Calculations with WC in ABINIT give the mean nearest-neighbour distance, band gap and density of the 17 crystals that contain sulfur shown in the table.

| crystal | mean nearest-neighbour distance (Å) | band gap (eV) | density (g/cm³) |
|---|---|---|---|
| ZnS (P6_3mc) | 2.318 | 2.08 | 4.21 |
| PbS (rock salt) | 2.953 | 0.20 | 7.71 |
| ZnHg3TeSe2S (Pm) | 2.548 | 0.00 | 7.37 |
| YS (rock salt) | 2.733 | 0.00 | 4.92 |
| GeS (rock salt) | 2.674 | 0.00 | 4.54 |
| Nb3Au2TeS6 (P-62m) | 2.438 | 0.00 | 7.34 |
| KLiS (P4/nmm) | 2.734 | 3.12 | 2.04 |
| Ag2S (Pn-3m) | 2.313 | 1.61 | 5.40 |
| AlAgS2 (P3m1) | 2.401 | 1.76 | 4.60 |
| ZrS2 (fluorite) | 2.682 | 0.00 | 4.34 |
| AgOsS3 (R3c) | 2.340 | 0.00 | 7.48 |
| RbScS2 (R-3m) | 2.755 | 1.63 | 3.43 |
| CdZnS2 (P3m1) | 2.372 | 1.27 | 4.59 |
| ZnS (zinc blende) | 2.319 | 2.05 | 4.21 |
| SnS (rock salt) | 2.875 | 0.00 | 5.27 |
| Nb3Ag2TeS6 (Amm2) | 2.472 | 0.00 | 5.92 |
| MgS (rock salt) | 2.596 | 2.76 | 2.68 |

The mean nearest-neighbour distance is largest for PbS and smallest for Ag2S, at 2.953 Å and 2.313 Å respectively. The band gap and the mean nearest-neighbour distance show no clear relation in this table. In the series GeS 2.674 Å, SnS 2.875 Å, PbS 2.953 Å, one element moves down a group of the periodic table, and the mean nearest-neighbour distance rises at each step.

Calculations of this type do not establish that all of these crystals can be made, and some have never been more than a model.